**Computed density of states near the Fermi level and substitution energy in a set of vanadium-doped crystals that contain silicon**

This table holds calculated density of states near the Fermi level and substitution energy for 6 vanadium-doped crystals that contain silicon. The method was PBE, and the program GPAW 26.7.0.

| crystal | crystal structure | defect | DOS within 0.4 eV of the Fermi level (states/eV per atom) | substitution energy (eV) |
|---|---|---|---|---|
| WSi2 | I4/mmm | V-doped, −2.4% biaxial strain in the (001) plane, cell of 27 atoms | 0.19 | −0.55 |
| TaSi3C4 | P3m1 | V-doped, cell of 32 atoms | 0.22 | −0.26 |
| WSiGe | I4mm | V-doped, cell of 27 atoms | 0.24 | −0.56 |
| WMoSi2Ge2 | P4mm | V-doped, cell of 24 atoms | 0.24 | −0.50 |
| NbSi2 | P6_422 | V-doped, cell of 27 atoms | 0.34 | 0.47 |
| Ti3Ta3Si2C4 | P3m1 | V-doped, cell of 48 atoms | 0.37 | 0.65 |

The density of states near the Fermi level ranges from 0.19 states/eV per atom for V-doped WSi2 to 0.37 states/eV per atom for V-doped Ti3Ta3Si2C4. A higher density of states near the Fermi level mostly goes together with a higher substitution energy in this table. Compared with V-doped TaSi3C4, V-doped WSiGe has a higher density of states near the Fermi level, 0.24 states/eV per atom against 0.22 states/eV per atom. Its substitution energy, however, is lower: −0.56 eV against −0.26 eV. For the 3 entries that contain tungsten, the mean density of states near the Fermi level comes to 0.22 states/eV per atom. The rest of the table averages 0.31 states/eV per atom. Each defect is neutral. Atoms added or removed are exchanged with the pure elements, and the energies refer to this.